Crystals that contain nickel and their calculated net spin moment per atom, density of states near the Fermi level, density and Fermi velocity

Calculations with PBEsol in Quantum ESPRESSO give the net spin moment per atom, density of states near the Fermi level, density and Fermi velocity listed below for 11 crystals that contain nickel.

| crystal | net moment per atom (μB) | DOS within 0.2 eV of the Fermi level (states/eV per atom) | density (g/cm³) | mean Fermi velocity (×10⁵ m/s) |
|---|---|---|---|---|
| CoNi2Sn (Heusler) | 0.404 | 1.47 | 9.7 | 1.98 |
| TiNi2Cu (R3m) | 0.154 | 1.28 | 8.0 | 2.26 |
| AlNi3 (Cu3Au type) | 0.181 | 0.89 | 7.7 | 2.39 |
| Co2NiGe (Heusler) | 0.628 | 1.18 | 9.5 | 2.41 |
| CoNi2Ru (P-6m2) | 0.700 | 1.35 | 10.2 | 2.54 |
| FeCo2Ni (Pmm2) | 1.587 | 0.89 | 9.1 | 2.73 |
| FeNi3 (P4/mmm) | 1.102 | 1.20 | 9.1 | 2.74 |
| FeNi3 (R-3m) | 1.097 | 1.18 | 9.1 | 2.75 |
| FeNi2Si (Heusler) | 0.771 | 0.83 | 7.7 | 3.42 |
| MnNi2Ge (Heusler) | 0.959 | 0.66 | 8.7 | 4.05 |
| MnGaNi2 (I4/mmm) | 1.011 | 0.44 | 8.7 | 4.51 |

In most cases, the crystals with a larger net spin moment per atom are also those with a higher Fermi velocity. An exception is found in FeCo2Ni and MnNi2Ge: although the net spin moment per atom of FeCo2Ni is larger (1.587 μB against 0.959 μB), its Fermi velocity is lower than that of MnNi2Ge (2.73 ×10⁵ m/s against 4.05 ×10⁵ m/s). Among the crystals listed, 4 contain iron. Their mean net spin moment per atom is 1.139 μB, compared with 0.577 μB for the rest.